### Crystals of space group Pmm2 that contain arsenic: density, formation energy and volume per atom

Calculated with PET-MAD-S 1.6 in UPET, the density, formation energy and volume per atom of 16 crystals of space group Pmm2 that contain arsenic are collected in the table below. Unlike the other columns, the mean atomic mass comes from the formula rather than from the calculations.

```
crystal       density (g/cm³)  mean atomic mass (u)  formation energy (eV/atom)  volume per atom (Å³)
In4SbAs3                  5.6                100.73                      -0.330                29.930
AlGaBiAs                  5.8                 95.15                      -0.207                27.256
GaTlAsP                   6.3                 95.00                      -0.150                25.129
SrCdAsBr                  4.7                 88.71                      -1.131                31.293
GaIn3As2P2                5.1                 78.25                      -0.381                25.608
Ga4SbAs3                  5.4                 78.18                      -0.377                24.248
CaZnAsI                   3.7                 76.82                      -0.893                34.769
Al3InSb2As2               4.5                 73.64                      -0.364                27.369
GaInAsP                   5.0                 72.61                      -0.399                24.205
AlGaIn2As2P2              4.6                 67.27                      -0.454                24.203
Ga2In2AsP3                4.7                 67.12                      -0.410                23.515
Al5InAs6                  4.1                 58.27                      -0.570                23.749
AlGaInAsP2                4.2                 58.07                      -0.506                22.895
InBAsP                    5.1                 57.88                       0.023                18.920
Al3InAsP3                 3.4                 45.45                      -0.603                22.335
Al3Ga3AsP5                3.5                 43.33                      -0.608                20.781
```

The density and the formation energy tend to rise together: crystals with a higher density mostly show a higher formation energy. An exception is SrCdAsBr against Al5InAs6: SrCdAsBr has the higher density of the two (4.7 g/cm³ against 4.1 g/cm³), yet its formation energy of -1.131 eV/atom is lower than that of Al5InAs6 (-0.570 eV/atom). Of all entries, InBAsP shows the highest formation energy and SrCdAsBr the lowest, with 0.023 eV/atom and -1.131 eV/atom respectively.